**A table of density, net spin moment per atom, volume per atom and degree of spin polarisation near the Fermi level for crystals of space group Pmm2 that contain platinum**

This table collects calculated density, net spin moment per atom, volume per atom and degree of spin polarisation near the Fermi level for 6 crystals of space group Pmm2 that contain platinum, obtained with PBEsol in SIESTA.

\begin{tabular}{lrrrr}
\hline
crystal & density (g/cm³) & net moment per atom (μB) & volume per atom (Å³) & degree of spin polarisation (\%) \\
\hline
Co3NiPdPt & 12.31 & 1.1 & 12.1 & 72.7 \\
Fe3NiPdPt & 11.63 & 1.6 & 12.6 & 46.2 \\
Mn2FePd4Pt & 11.57 & 1.5 & 14.1 & 35.3 \\
Mn2FeNi4Pt & 10.76 & 1.3 & 11.5 & 17.9 \\
Mn3NiPdPt & 10.64 & 2.2 & 13.7 & 39.7 \\
Mn2FeCu4Pt & 10.38 & 1.3 & 12.3 & 29.6 \\
\hline
\end{tabular}

Crystals with a higher degree of spin polarisation near the Fermi level mostly have a higher density as well. Mn3NiPdPt and Mn2FePd4Pt break the pattern. The degree of spin polarisation near the Fermi level is 39.7 % for Mn3NiPdPt and 35.3 % for Mn2FePd4Pt, yet the density of Mn3NiPdPt, 10.64 g/cm³, is lower than the 11.57 g/cm³ of Mn2FePd4Pt.